## Density, band gap and volume per atom of crystals that contain cadmium

For 15 crystals that contain cadmium, the density, band gap and volume per atom were calculated with PBE+D3(BJ) using the unnamed code. The results are collected in the following table. Mean atomic masses are also listed. They follow from the formula of each crystal rather than from the calculations.

| crystal | mean atomic mass (u) | density (g/cm³) | band gap (eV) | volume per atom (Å³) |
|---|---|---|---|---|
| CdS (P3m1) | 72 | 4.3 | 0.90 | 27.8 |
| CdF2 (fluorite) | 50 | 6.2 | 2.99 | 13.4 |
| CdH4C4N2Cl2 (P-1) | 20 | 2.4 | 2.05 | 14.2 |
| CdSe (zinc blende) | 96 | 5.6 | 0.58 | 28.5 |
| In2CdO4 (spinel) | 58 | 6.8 | 0.99 | 14.2 |
| SrCdCl4 (P-3m1) | 57 | 3.4 | 3.37 | 27.9 |
| CdSe (wurtzite) | 96 | 5.6 | 0.63 | 28.6 |
| CdTe (rock salt) | 120 | 7.3 | 0.00 | 27.3 |
| RbCdCO3F (P-6m2) | 40 | 4.4 | 1.68 | 14.9 |
| CdI2 (P-3m1) | 122 | 5.7 | 2.22 | 35.5 |
| CdH4C4N2Cl2 (C2/m) | 20 | 2.6 | 2.55 | 12.9 |
| CdS (zinc blende) | 72 | 4.8 | 1.12 | 25.1 |
| SrCdSiS4 (Ama2) | 51 | 3.6 | 2.75 | 23.4 |
| CdF2 (P6_3mc) | 50 | 6.0 | 2.85 | 13.8 |
| CdTe (zinc blende) | 120 | 5.8 | 0.72 | 34.6 |

- The volume per atom and the mean atomic mass show a broad tendency to go together. Crystals with a larger volume per atom mostly also have a higher mean atomic mass.
- A counterexample is provided by CdH4C4N2Cl2 (P-1) and CdF2 (fluorite). The former has the larger volume per atom, 14.2 Å³ as opposed to 13.4 Å³, but the lower mean atomic mass, 20 u as opposed to 50 u.
- Another case of this kind concerns SrCdCl4 and CdS (zinc blende). The volume per atom of SrCdCl4, at 27.9 Å³, is larger than the 25.1 Å³ found for CdS (zinc blende). Nevertheless, its mean atomic mass is lower, with 57 u compared with 72 u.